# Elastic constant C12 and Poisson's ratio of crystals of two elements

For 8 crystals of two elements, the table reports the elastic constant C12 and Poisson's ratio, computed at the EAM level in LAMMPS 22 Jul 2025.

| crystal | C12 (GPa) | Poisson's ratio |
|---|---|---|
| PtW2 (fluorite) | 181.79 | 0.427 |
| CuAu3 (Cu3Au type) | 143.27 | 0.389 |
| CuAg3 (I4/mmm) | 108.51 | 0.362 |
| TiCu (CsCl type) | 109.71 | 0.361 |
| NiPd (P4/mmm) | 94.85 | 0.356 |
| TaFe2 (cubic Laves) | 167.17 | 0.317 |
| ZrFe2 (cubic Laves) | 149.53 | 0.291 |
| FeMo7 (Im-3m) | 153.14 | 0.287 |

No systematic connection between the elastic constant C12 and the Poisson's ratio is apparent in these data.